For 7 rhodium-doped crystals, the maximum atomic spin moment and maximum gap near the Fermi level were calculated in the unnamed plane-wave code at the r2SCAN+rVV10 level and are listed below.

| crystal | crystal structure | defect | max. spin moment of an atom (μB) | max. gap near the Fermi level (eV) |
|---|---|---|---|---|
| SiN2 | Pa-3 | Rh-doped, cell of 48 atoms | 0.447 | 3.6 |
| GeSe | Pnma | Rh-doped, cell of 32 atoms | 0.479 | 0.3 |
| La2MgCoO6 | R-3 | Rh-doped, cell of 40 atoms | 0.751 | 0.9 |
| GaN | wurtzite | Rh-doped, cell of 36 atoms | 1.114 | 0.6 |
| ZnTe | zinc blende | Rh-doped, cell of 32 atoms | 1.526 | 0.7 |
| LiLa2FeO6 | R-3 | Rh-doped, cell of 40 atoms | 2.444 | 0.4 |
| BiFeO3 | R3c | Rh-doped, cell of 40 atoms | 3.878 | 1.5 |

Sorting by maximum atomic spin moment does not bring the maximum gaps near the Fermi level into any recognisable pattern. Of all entries, Rh-doped SiN2 has the largest maximum gap near the Fermi level at 3.6 eV, while Rh-doped GeSe has the smallest at 0.3 eV.